The table covers 12 crystals that contain barium. Its columns give the minimum direct gap and effective hole mass, computed with PBEsol in GPAW. Before these calculations, each crystal structure had been relaxed with PBE.

```
crystal,structure,minimum direct gap (eV),hole mass (mₑ)
Ba2NaLiP2,P-62m,0.74,0.297
BaTiO3,R3m,3.03,1.536
BaSnO2,R3m,2.32,1.112
BaTiAl2O6,P4/mmm,0.84,1.787
BaCd2P2,P-3m1,0.60,0.143
BaSrHfTiO6,Pmmm,2.41,1.231
BaHfAl2O6,P4/mmm,2.43,2.046
Ba3ZrSn2O9,P4/mmm,1.50,1.383
Ba2CaCl6,I4/mmm,4.55,2.011
Ba2Ta2O7,Fd-3m,0.93,0.981
BaCaYAsO6,F-43m,3.35,1.343
BaBeS4,P2_1/c,0.81,0.414
```

The largest minimum direct gap belongs to Ba2CaCl6, with 4.55 eV. The smallest minimum direct gap belongs to BaCd2P2, with 0.60 eV. Compare the effective hole mass with the minimum direct gap. In most cases the crystal whose effective hole mass is larger also has the larger minimum direct gap. BaTiAl2O6 and BaSrHfTiO6 break the pattern. With 1.787 mₑ against 1.231 mₑ, BaTiAl2O6 has the larger effective hole mass. Its minimum direct gap of 0.84 eV is smaller than the 2.41 eV of BaSrHfTiO6.